The table lists the change in volume per atom, maximum gap near the Fermi level and distance to the site's neighbours of 7 point defects in crystals that contain sulfur, as calculated with PBE+D3(BJ) in Quantum ESPRESSO.

```
crystal,crystal structure,defect,change in volume (%),max. gap near the Fermi level (eV),mean distance to neighbours (Å)
CuBiSCl2,Cmcm,"I-doped, cell of 30 atoms",4.55,0.450,2.79
GaIn3Se2S2,P3m1,"I-doped, cell of 32 atoms",1.82,0.556,2.82
Ga3InSe3S,P3m1,"I-doped, cell of 32 atoms",1.56,0.656,2.78
Hg3TeS2,C2,"Br-doped, cell of 24 atoms",1.05,0.368,2.82
SnS2,P6_3mc,6.25% Cl,1.00,0.988,2.75
BiSBr,Pnma,"Ge-doped, cell of 24 atoms",-0.79,1.123,2.64
GaInS2,P-6m2,"Cd-doped, cell of 32 atoms",-1.25,0.701,2.58
```

The distance to the site's neighbours mostly decreases as the maximum gap near the Fermi level increases. An exception is I-doped GaIn3Se2S2: its maximum gap near the Fermi level is larger than that of I-doped CuBiSCl2 (0.556 eV against 0.450 eV), yet its distance to the site's neighbours is larger (2.82 Å against 2.79 Å).